**Crystals that contain boron, calculated formation energy, volume per atom and net spin moment per atom**

The table below lists the formation energy, volume per atom and net spin moment per atom of 13 crystals that contain boron, calculated with PBE in VASP.

| crystal | formation energy (eV/atom) | volume per atom (Å³) | net moment per atom (μB) |
|---|---|---|---|
| Mn4BAs2 (P-62m) | −0.15 | 12.50 | 1.236 |
| V3Fe3B (Fd-3m) | −0.14 | 11.56 | 0.517 |
| HfCr8B12 (Immm) | −0.48 | 8.38 | 0.002 |
| Fe4CoB2P (I4/mcm) | −0.39 | 9.37 | 0.828 |
| V9Mn3B8 (P2/m) | −0.70 | 9.50 | 0.000 |
| NiMo3B3 (Cmcm) | −0.50 | 10.35 | 0.000 |
| Fe2CoNiB2 (Fmm2) | −0.25 | 8.88 | 0.820 |
| Cr2CoMoB3 (Cmcm) | −0.43 | 9.25 | 0.000 |
| MnMoB2 (I4_1md) | −0.47 | 9.47 | 0.451 |
| Cr5B2P (I4/mcm) | −0.48 | 9.89 | 0.000 |
| YFe4B4 (P4_2/n) | −0.49 | 10.22 | 0.086 |
| Sc2MnIr5B2 (P4/mbm) | −0.74 | 13.59 | 0.000 |
| Mg2CoIr5B2 (P4/mbm) | −0.37 | 12.97 | 0.271 |

As a rule, the net spin moment per atom tends to be larger where the formation energy is higher. Against the tendency, the net spin moment per atom of Cr2CoMoB3 is smaller than that of YFe4B4 (0.000 μB against 0.086 μB), even though Cr2CoMoB3 has the higher formation energy (−0.43 eV/atom against −0.49 eV/atom). Splitting the table helps here: 3 crystals contain chromium, with a mean net spin moment per atom of 0.001 μB, while the other crystals average 0.421 μB. PBE usually gives volumes slightly larger than measured, and so densities that are slightly too low.